Computed ionisation energy, minimum direct gap, electron affinity and mean nearest-neighbour distance: single layers

The ionisation energy, minimum direct gap, electron affinity and mean nearest-neighbour distance shown here for 14 single layers are calculated values. GPAW 26.7.0 was used, with PBE+D3(BJ) as the method.

| crystal | ionisation energy (eV) | minimum direct gap (eV) | electron affinity (eV) | mean nearest-neighbour distance (Å) |
|---|---|---|---|---|
| MoTe2 | 4.84 | 1.194 | 3.6 | 2.714 |
| W2Se3S | 5.19 | 1.665 | 3.5 | 2.473 |
| GeAsSe | 5.65 | 1.925 | 3.7 | 2.411 |
| SiGeP2 | 5.68 | 1.763 | 4.0 | 2.303 |
| NaGeI3 | 5.98 | 2.893 | 3.2 | 2.807 |
| SbI3 | 6.08 | 2.333 | 3.9 | 3.035 |
| BiIO | 6.26 | 1.994 | 4.7 | 2.693 |
| Pd3P2S8 | 6.37 | 1.823 | 4.6 | 2.117 |
| Y2Se3 | 6.67 | 2.488 | 4.6 | 2.792 |
| LiBiCl4 | 7.44 | 3.159 | 4.5 | 2.635 |
| CdHgCl4 | 7.69 | 2.828 | 4.9 | 2.663 |
| CdCl2 | 7.96 | 3.967 | 4.0 | 2.652 |
| YScCl6 | 8.23 | 4.152 | 4.1 | 2.514 |
| CaCl2 | 8.24 | 6.051 | 2.4 | 2.746 |

A tendency can be seen for the minimum direct gap to be larger in crystals whose ionisation energy is higher. This does not hold for every pair. Pd3P2S8 has a higher ionisation energy than NaGeI3 (6.37 eV against 5.98 eV), but a smaller minimum direct gap (1.823 eV against 2.893 eV).